The table lists the change in volume per atom and substitution energy of 18 zirconium-doped crystals. All values were calculated with PET-OMat-S in UPET.

```
crystal    crystal structure                                                             defect  change in volume (%)  substitution energy (eV)
W3Si5Ge                 Fmm2                                         Zr-doped, cell of 27 atoms                  2.07                     -0.04
Li                       bcc                                         Zr-doped, cell of 54 atoms                 -0.80                      1.74
Ta3B4                   Immm                                         Zr-doped, cell of 35 atoms                  0.80                     -0.85
NbAs                  I4_1md                                         Zr-doped, cell of 36 atoms                  0.71                     -0.78
Hf2TiC3                P-3m1                                         Zr-doped, cell of 24 atoms                  2.07                     -0.09
WSiGe                   Pmmn                                         Zr-doped, cell of 24 atoms                  2.34                     -0.92
Hf2TaWC3                 R3m                                         Zr-doped, cell of 28 atoms                  1.11                     -0.23
YGa5Co                P4/mmm                                         Zr-doped, cell of 28 atoms                 -1.69                      0.13
Cu2ZnSnS4              I-42m                                         Zr-doped, cell of 32 atoms                  3.03                     -0.75
HfSiS                 P4/nmm  Zr-doped, −1% biaxial strain in the (001) plane, cell of 24 atoms                  0.24                     -0.23
TiNbAl5Cu             P4/mmm                                         Zr-doped, cell of 32 atoms                  1.42                     -0.15
HfNbCN                   R3m                                         Zr-doped, cell of 28 atoms                  0.88                     -1.31
NbAlNi2              Heusler                                         Zr-doped, cell of 32 atoms                  0.79                     -0.82
NbCo4Mo                F-43m                                         Zr-doped, cell of 24 atoms                  1.15                     -0.33
Ge3N4                  Fd-3m                                         Zr-doped, cell of 28 atoms                  3.28                     -2.09
InN                rock salt                                         Zr-doped, cell of 32 atoms                  0.34                     -3.93
Na3BiO4                 P2/c                                         Zr-doped, cell of 32 atoms                 -0.97                     -5.96
TiO2                P4_2/mnm                                         Zr-doped, cell of 24 atoms                  3.56                     -0.99
```

The change in volume per atom is largest for Zr-doped TiO2 and smallest for Zr-doped YGa5Co. The values are 3.56 % and -1.69 %. Knowing the substitution energy of a crystal here does not help predict its change in volume per atom.

The defects listed have no charge. Their energies use the pure elements as the source and sink of atoms.